For 6 carbon interstitials we calculated the density of states near the Fermi level, defect formation energy and maximum shift of a host atom with PBEsol, using VASP 6.6.1, and the results are collected in the following table.

| crystal | crystal structure | defect | DOS within 0.4 eV of the Fermi level (states/eV per atom) | defect formation energy (eV) | max. shift of a host atom (Å) |
|---|---|---|---|---|---|
| CdPt3 | Cu3Au type | C interstitial, cell of 33 atoms | 0.757 | 0.844 | 0.073 |
| CaIn | I4/mmm | C interstitial, cell of 33 atoms | 0.477 | 1.730 | 0.101 |
| SbAs | R3m | C interstitial, cell of 33 atoms | 0.285 | 3.385 | 0.802 |
| CoNiSi4 | Pmmn | C interstitial, cell of 25 atoms | 0.230 | 4.009 | 0.274 |
| Nb2CN | Pmmn | C interstitial, cell of 33 atoms | 0.388 | 4.288 | 0.430 |
| Ta2NbC3 | P-3m1 | C interstitial, cell of 25 atoms | 0.319 | 5.421 | 0.261 |

Of the crystals in the table, the C interstitial in CdPt3 has the highest density of states near the Fermi level, at 0.757 states/eV per atom, and the C interstitial in CoNiSi4 has the lowest density of states near the Fermi level, at 0.230 states/eV per atom. As a rule of thumb for this table, the maximum shift of a host atom is smaller in crystals whose density of states near the Fermi level is higher. The C interstitial in SbAs and the C interstitial in CoNiSi4 go against this. Although the C interstitial in SbAs has the higher density of states near the Fermi level of the two, 0.285 states/eV per atom against 0.230 states/eV per atom, its maximum shift of a host atom is larger, 0.802 Å against 0.274 Å. The defects considered here are neutral, with energies given for atoms exchanged with the pure elements.